## Worked example: volume per atom and density of crystals of space group R-3m

This table gives calculated values of volume per atom and density for 10 crystals of space group R-3m. The calculations were done with PET-OMat-S in UPET. The mean atomic mass in the table is not a result of the calculations. It follows directly from the chemical formula.

```
crystal   volume per atom (Å³)  density (g/cm³)  mean atomic mass (u)
Sn6As3P                   30.8             5.22                 96.80
SiGe3                     22.9             4.46                 61.49
Al4Ni2Rh                  13.8             5.65                 46.89
RhRu3                     13.9            12.16                101.53
Fe4Co3                    11.4             8.32                 57.17
InP3                      20.6             4.19                 51.94
SrHgO2                    21.1             6.29                 80.05
LiDyS2                    20.4             4.75                 58.39
La2Zn17                   16.9             7.17                 73.12
CoAgO2                    10.7             7.75                 49.70
```

Of the crystals in the table, Sn6As3P has the largest volume per atom, at 30.8 Å³, and CoAgO2 has the smallest, at 10.7 Å³. There is a tendency here: the higher the density, the smaller the volume per atom. It does not hold for every pair. Compare Sn6As3P with InP3. Although Sn6As3P has the higher density of the two (5.22 g/cm³ and 4.19 g/cm³), its volume per atom of 30.8 Å³ is larger than the 20.6 Å³ of InP3. Why is Sn6As3P denser than InP3 when its volume per atom is larger? Its mean atomic mass is 96.80 u, against 51.94 u for InP3. Density is the mean atomic mass divided by the volume per atom, so the heavier atoms more than make up for the extra volume.